Values of maximum zone-centre phonon frequency without LO shift and longitudinal speed of sound are given for 14 crystals that contain mercury. All were obtained from PET-OMAD-S calculations performed with UPET 0.3.1.

```
crystal             max. phonon at Γ, no LO shift (cm⁻¹)  longitudinal speed of sound (km/s)
BaHgO2 (R-3m)                                     635.13                                 3.2
Zn3Be2Hg3S8 (P3m1)                                612.91                                 4.3
Cu2HgSiSe4 (I-42m)                                401.27                                 3.9
Mg2Zn3Hg3S8 (P3m1)                                395.39                                 4.1
HfCuAgHgS4 (I-4)                                  367.88                                 3.7
MgCdHgS3 (P3m1)                                   344.11                                 4.0
Rb4HgP2 (R-3m)                                    325.66                                 2.6
Cu2HgGeTeSeS2 (Cm)                                315.63                                 3.8
Cu2HgGeTe4 (I-42m)                                215.84                                 3.4
HgSnTeS (Pmm2)                                    204.71                                 2.7
GaHgSe2 (R-3m)                                    176.54                                 3.4
CdHgTeSe (Pmm2)                                   169.36                                 3.0
KNaHgTe2 (P-4m2)                                  159.93                                 2.6
Ba2Hg (I4/mmm)                                     85.44                                 2.3
```

Zn3Be2Hg3S8 has the highest longitudinal speed of sound in the table, 4.3 km/s. The lowest value, 2.3 km/s, belongs to Ba2Hg. Where the maximum zone-centre phonon frequency without LO shift is higher, the longitudinal speed of sound is mostly higher too. BaHgO2 and MgCdHgS3 are one exception. BaHgO2 has the higher maximum zone-centre phonon frequency without LO shift of the two, 635.13 cm⁻¹ compared with 344.11 cm⁻¹, while its longitudinal speed of sound, 3.2 km/s, is lower than that of MgCdHgS3, 4.0 km/s. The 6 crystals that contain sulfur have a mean longitudinal speed of sound of 3.8 km/s, the others a mean of 3.0 km/s.